Calculated band gap, Poisson's ratio, volume per atom and longitudinal speed of sound for crystals that contain oxygen

The table summarizes the band gap, Poisson's ratio, volume per atom and longitudinal speed of sound computed for 7 crystals that contain oxygen, using the PBEsol method as implemented in CP2K 2026.2.

```
crystal          band gap (eV)  Poisson's ratio  volume per atom (Å³)  longitudinal speed of sound (km/s)
LiInTeO (Pmm2)            0.00           0.3727                21.288                                3.08
GeO2 (P4_12_12)           3.04          -0.0367                14.584                                3.14
RbClO3 (R3m)              4.76           0.2230                17.886                                3.14
Cd2SeO (P-4m2)            0.00           0.4081                21.314                                3.74
W2S3O3 (C2/m)             0.00           0.2242                20.378                                4.21
RuBiO3 (R3c)              0.00           0.3507                12.079                                5.23
ZrO2 (P4_2/nmc)           4.04           0.3101                11.196                                6.78
```

The highest Poisson's ratio is found for Cd2SeO (0.4081), the lowest for GeO2 (-0.0367). Crystals with a higher Poisson's ratio tend to show a smaller band gap. An exception is provided by RbClO3 and GeO2: RbClO3 has the higher Poisson's ratio (0.2230 against -0.0367), yet its band gap is larger (4.76 eV against 3.04 eV). Although the Poisson's ratios of RbClO3 and W2S3O3 are almost equal, at 0.2230 and 0.2242, their band gaps differ markedly, at 4.76 eV and 0.00 eV.